Here we look at 10 crystals of space group Pm that contain boron. For each one, the table gives the lattice parameter c, shear modulus and bulk modulus as calculated with SevenNet-l3i5 using SevenNet.

| crystal | c (Å) | shear modulus (GPa) | bulk modulus (GPa) |
|---|---|---|---|
| MnW3B8 | 7.15 | 128 | 311.23 |
| NdCoNi2B4 | 6.50 | 74 | 168.59 |
| AlGa2BAs2N2 | 6.10 | 26 | 73.53 |
| CrFeCoMo3B4 | 5.64 | 112 | 295.72 |
| CoNi2RuB4 | 5.52 | 69 | 276.25 |
| Cr3FeCoMoB4 | 5.49 | 128 | 291.89 |
| CrCoNi2B4 | 5.44 | 86 | 260.69 |
| MnCoNi2B4 | 5.41 | 91 | 278.76 |
| Fe3CoB4 | 5.37 | 96 | 246.83 |
| Fe3Ni5B4 | 5.04 | 87 | 214.20 |

A first guess might be that bulk modulus and lattice parameter c go together, but in this table they show no clear relation. The 4 crystals that contain iron have a mean lattice parameter c of 5.38 Å. For the others, the mean is 6.02 Å.